Crystals that contain arsenic: calculated minimum direct gap and density

Using VASP 6.6.1 at the optB88-vdW level, we have calculated the minimum direct gap and density of 12 crystals that contain arsenic. The results are collected in the table below. Unlike the other columns, the mean atomic mass is determined by the formula and not by calculation. Whether all of these crystals can actually be prepared is not addressed by calculations of this type, and several exist only in theory.

```json
[
  {"crystal": "Ga2AsP", "structure": "R3m", "mean atomic mass (u)": 61.3, "minimum direct gap (eV)": 0.615, "density (g/cm³)": 4.591},
  {"crystal": "MgAs2O6", "structure": "C2/m", "mean atomic mass (u)": 30.0, "minimum direct gap (eV)": 2.382, "density (g/cm³)": 4.004},
  {"crystal": "AlAs", "structure": "zinc blende", "mean atomic mass (u)": 51.0, "minimum direct gap (eV)": 1.776, "density (g/cm³)": 3.608},
  {"crystal": "K3As", "structure": "Fm-3m", "mean atomic mass (u)": 48.1, "minimum direct gap (eV)": 0.725, "density (g/cm³)": 2.458},
  {"crystal": "AlB2AsP2", "structure": "I-4m2", "mean atomic mass (u)": 30.9, "minimum direct gap (eV)": 0.829, "density (g/cm³)": 3.342},
  {"crystal": "Al2InAsP2", "structure": "P3m1", "mean atomic mass (u)": 50.9, "minimum direct gap (eV)": 1.446, "density (g/cm³)": 3.611},
  {"crystal": "Al2GaAs2P", "structure": "P3m1", "mean atomic mass (u)": 50.8, "minimum direct gap (eV)": 1.197, "density (g/cm³)": 3.734},
  {"crystal": "InBAsN", "structure": "Amm2", "mean atomic mass (u)": 53.6, "minimum direct gap (eV)": 0.710, "density (g/cm³)": 4.461},
  {"crystal": "AlIn2AsP2", "structure": "I-4m2", "mean atomic mass (u)": 65.6, "minimum direct gap (eV)": 0.638, "density (g/cm³)": 4.317},
  {"crystal": "Al2SbAs", "structure": "P3m1", "mean atomic mass (u)": 62.7, "minimum direct gap (eV)": 0.271, "density (g/cm³)": 3.898},
  {"crystal": "SnAsBr", "structure": "P3m1", "mean atomic mass (u)": 91.2, "minimum direct gap (eV)": 0.789, "density (g/cm³)": 5.229},
  {"crystal": "B2SbAs", "structure": "R3m", "mean atomic mass (u)": 54.6, "minimum direct gap (eV)": 1.230, "density (g/cm³)": 5.559}
]
```

Of the crystals considered, B2SbAs has the highest density, at 5.559 g/cm³, whereas K3As has the lowest, at 2.458 g/cm³. A higher density is, for the most part, accompanied by a higher mean atomic mass. MgAs2O6 and AlAs run counter to this tendency. The density of MgAs2O6 (4.004 g/cm³) exceeds that of AlAs (3.608 g/cm³), whereas the mean atomic mass of MgAs2O6 (30.0 u) is lower than that of AlAs (51.0 u). Despite having heavier atoms, AlAs is less dense than MgAs2O6. This is explained by the volume per atom, which is 23.45 Å³ for AlAs and 12.45 Å³ for MgAs2O6.